Table of distance to the site's neighbours, maximum gap near the Fermi level and change in volume per atom: antimony-doped crystals

For 8 antimony-doped crystals, the distance to the site's neighbours, maximum gap near the Fermi level and change in volume per atom were calculated with r2SCAN+rVV10 using the unnamed code, and the table gives the results.

```
crystal    crystal structure                      defect  mean distance to neighbours (Å)  max. gap near the Fermi level (eV)  change in volume (%)
AlN              zinc blende  Sb-doped, cell of 54 atoms                            2.189                                 2.9                   2.6
BeS              zinc blende  Sb-doped, cell of 54 atoms                            2.341                                 2.0                   1.9
Ti3Pb2O8                C2/m  Sb-doped, cell of 26 atoms                            1.994                                 1.7                   0.5
ZnP2                  Pna2_1  Sb-doped, cell of 24 atoms                            2.520                                 1.3                   3.0
WSe2                P6_3/mmc  Sb-doped, cell of 24 atoms                            2.749                                 1.1                   1.4
Sc4C3                  I-43d  Sb-doped, cell of 28 atoms                            2.194                                 0.8                   1.6
WMo3Te8                P-6m2  Sb-doped, cell of 36 atoms                            2.729                                 0.5                  −0.9
Ge2As2Te5              P-3m1  Sb-doped, cell of 36 atoms                            3.025                                 0.3                   0.7
```

As the distance to the site's neighbours increases, the maximum gap near the Fermi level mostly decreases. Compare Sb-doped ZnP2 with Sb-doped Sc4C3: the distance to the site's neighbours is 2.520 Å against 2.194 Å, while the maximum gap near the Fermi level is 1.3 eV against 0.8 eV, so Sb-doped ZnP2 has the larger maximum gap near the Fermi level despite the larger distance to the site's neighbours.